The table lists outward shift of the neighbours and gap between filled and empty levels for 11 point defects in crystals that contain sulfur, calculated with PBE in the unnamed code.

| crystal | crystal structure | defect | mean outward shift of neighbours (Å) | gap between filled and empty levels (eV) |
|---|---|---|---|---|
| CdHgS2 | Cm | S vacancy (site 1 of 6), cell of 35 atoms | -0.09 | 1.013 |
| Zn2SeS | P3m1 | S-on-Se antisite (site 2 of 2), cell of 32 atoms | -0.08 | 1.358 |
| Na2AgBi3S6 | C2/m | Bi vacancy (site 1 of 2), cell of 23 atoms | 0.13 | 0.000 |
| Zn3Hg3Te2Se3S | P31m | Hg-on-Zn antisite, cell of 36 atoms | 0.17 | 0.000 |
| ZnHgS2 | Cm | S vacancy (site 4 of 6), cell of 35 atoms | -0.07 | 1.051 |
| MgHgS2 | P-4m2 | S vacancy, cell of 31 atoms | -0.17 | 1.508 |
| ZnHg2TeS2 | Imm2 | Te-on-Zn antisite, cell of 30 atoms | 0.52 | 0.000 |
| ZnCdSeS | P3m1 | Se-on-S antisite, cell of 36 atoms | 0.09 | 0.613 |
| Be3CdTe2S2 | R3m | Te vacancy (site 2 of 2), cell of 31 atoms | -0.08 | 0.341 |
| BaHfS3 | cubic perovskite | Hf-on-Ba antisite, cell of 40 atoms | -0.22 | 0.000 |
| Cd5Se4S | Imm2 | Cd vacancy (next to 4 Se), cell of 29 atoms | -0.18 | 0.000 |

Outward shift of the neighbours is largest for the Te-on-Zn antisite in ZnHg2TeS2, at 0.52 Å, and smallest for the Hf-on-Ba antisite in BaHfS3, at -0.22 Å. Sorting by gap between filled and empty levels gives no recognisable pattern in outward shift of the neighbours.